## Table of calculated c-axis phonon-limited electron mobility at 300 K and basal-plane phonon-limited hole mobility at 300 K for crystals that contain magnesium

Calculations with Quantum ESPRESSO at the PBEsol level yielded the c-axis phonon-limited electron mobility at 300 K and basal-plane phonon-limited hole mobility at 300 K reported below for 8 crystals that contain magnesium. For the mobility, the bands were fitted to HSE06 in VASP, and the electron–phonon couplings come from a GGA in Quantum ESPRESSO.

```
crystal           c-axis phonon-limited electron mobility at 300 K (cm²/(V s))  basal-plane phonon-limited hole mobility at 300 K (cm²/(V s))
MgPbSe2 (R-3m)                                                          121.84                                                         125.87
Mg3Sb2 (P-3m1)                                                          384.75                                                         114.17
MgZnTe2 (P-4m2)                                                         651.14                                                          67.53
Mg2TeS (P-4m2)                                                          246.19                                                          54.38
MgB2C2 (P-3m1)                                                          257.33                                                          40.76
MgSe (NiAs type)                                                        142.88                                                          26.58
MgCdSeS (R3m)                                                           288.13                                                          22.24
MgAl2C2 (P-3m1)                                                         209.47                                                          21.23
```

Among the crystals in the table, MgZnTe2 has the highest c-axis phonon-limited electron mobility at 300 K (651.14 cm²/(V s)), whereas MgPbSe2 has the lowest (121.84 cm²/(V s)). No systematic connection between the basal-plane phonon-limited hole mobility at 300 K and the c-axis phonon-limited electron mobility at 300 K is apparent in these data.